# Crystals of three elements compared by minimum direct gaps

For 18 crystals of three elements, minimum direct gaps were computed using revTPSS in VASP 6.6.1, and the results are collected below. Relaxation of the structures was done separately, with r2SCAN, before the runs listed here. The mean atomic mass is not a calculated result. It follows directly from the formula.

| crystal | mean atomic mass (u) | minimum direct gap (eV) |
|---|---|---|
| KClO3 (P2_1/m) | 24.51 | 5.817 |
| SiGeO4 (P-42_1m) | 27.45 | 3.320 |
| Mg5Se2S3 (I-4m2) | 37.56 | 3.160 |
| LiAgCl2 (R-3m) | 46.43 | 3.008 |
| Hf3SnO8 (Immm) | 65.18 | 2.866 |
| LaAlO3 (P3m1) | 42.78 | 2.716 |
| WSnO5 (Cm) | 54.65 | 2.333 |
| CsMnI3 (P6_3/mmc) | 113.71 | 2.156 |
| Zr2N2O (Cc) | 45.29 | 2.116 |
| Ge3SnO8 (Immm) | 38.72 | 1.567 |
| Zn5TeSe4 (I-4m2) | 77.04 | 1.226 |
| YGa5N6 (P-3m1) | 43.46 | 0.899 |
| InTlSe2 (I4/mcm) | 119.29 | 0.747 |
| Ca4As2Se (P-6m2) | 55.59 | 0.385 |
| Ru4Si3Ge (R3) | 70.15 | 0.320 |
| AlGa3Sb4 (Amm2) | 90.40 | 0.304 |
| AgInTe2 (I-42d) | 119.47 | 0.301 |
| Ga3SbAs2 (I-4m2) | 80.13 | 0.179 |

- In general, the mean atomic mass falls as the minimum direct gap rises, with a few departures.
- Not every pair fits. CsMnI3 has 2.156 eV for the minimum direct gap and Ca4As2Se has 0.385 eV, but the mean atomic mass of CsMnI3 (113.71 u) is higher than that of Ca4As2Se (55.59 u).
- Between Ga3SbAs2 (0.179 eV) and KClO3 (5.817 eV) lies the whole spread of minimum direct gap in this table.